This entry collects work function and density of states near the Fermi level for 13 films that contain gold. The values come from PBE calculations carried out in VASP.

| crystal | crystal structure | film | work function (eV) | DOS within 0.2 eV of the Fermi level (states/eV per atom) |
|---|---|---|---|---|
| AuPtSn2(11-20) | P-3m1 | 6.4 Å | 4.31 | 0.590 |
| AuSbTe2(11-20) | R3m | 8.3 Å | 5.02 | 0.571 |
| In4AuIr(11-20) | R-3m | 9.2 Å | 4.26 | 0.557 |
| Ga4Au3Sn8(001) | – | 10 Å, Ga at the surface | 4.05 | 0.501 |
| Au5Pt(100) | C2/m | 14.2 Å | 5.24 | 0.401 |
| In4Au(110) | Ccce | 11.4 Å | 3.96 | 0.397 |
| AlGa3Au4(001) | – | 13 Å, Al at the surface | 4.34 | 0.348 |
| AlAu4(311) | – | 12 Å, Al at the surface | 4.60 | 0.344 |
| GaAu(100) | Pnma | 12.4 Å | 4.42 | 0.314 |
| Cu5Au(001) | – | 13 Å, Cu at the surface | 4.74 | 0.306 |
| AgAu(101) | P4/mmm | 9.6 Å | 4.85 | 0.302 |
| CoNi2AuSi4(110) | – | 9 Å, Au at the surface | 4.77 | 0.281 |
| CdAuSb(110) | half-Heusler | 4.7 Å | 4.16 | 0.272 |

The density of states near the Fermi level and the work function do not appear to be related in any consistent way here. Au5Pt(100) and In4Au(110) are well matched in density of states near the Fermi level (0.401 states/eV per atom, 0.397 states/eV per atom) yet far apart in work function (5.24 eV, 3.96 eV). Of the crystals listed, Au5Pt(100) has the largest work function (5.24 eV) and In4Au(110) the smallest (3.96 eV).